### Mean nearest-neighbour distance and formation energy for a set of crystals of three elements

We calculated the mean nearest-neighbour distance and formation energy for 10 crystals of three elements and collected the results in the table below. The method was LDA, and the program was the unnamed code.

```
crystal      structure  mean nearest-neighbour distance (Å)  formation energy (eV/atom)
Si5GeN8            I-4                                 1.74                     -1.1833
TaAlO4              Pc                                 1.85                     -3.2832
W3Mo5N8             Pm                                 2.13                     -0.7290
Ta2Nb4C3            Cm                                 2.16                     -0.5689
CoNiSi    half-Heusler                                 2.27                     -0.1038
Co3RuSi8         Pm-3m                                 2.30                     -0.5294
ZnFeTe2            R3m                                 2.53                      0.0698
Sc3HfCu8           R3m                                 2.54                     -0.1904
TiTaRu2           P2/m                                 2.60                     -0.1505
Mg4As2Se        P4/mmm                                 2.65                     -0.5312
```

- The mean nearest-neighbour distance and the formation energy tended to move together. Crystals whose mean nearest-neighbour distance was larger mostly had a formation energy that was higher.
- Not all crystals followed this. Compared with CoNiSi, Mg4As2Se had a larger mean nearest-neighbour distance, 2.65 Å against 2.27 Å, and still a lower formation energy, -0.5312 eV/atom against -0.1038 eV/atom.
- TiTaRu2 was also an exception: its mean nearest-neighbour distance was larger than that of ZnFeTe2 (2.60 Å against 2.53 Å), yet its formation energy was lower (-0.1505 eV/atom against 0.0698 eV/atom).
- Looking down the formation energy column, we found the largest value for ZnFeTe2 (0.0698 eV/atom) and the smallest for TaAlO4 (-3.2832 eV/atom).
- Among the crystals, 3 contain tantalum. Their mean formation energy was -1.3342 eV/atom, while the others had a mean formation energy of -0.4568 eV/atom.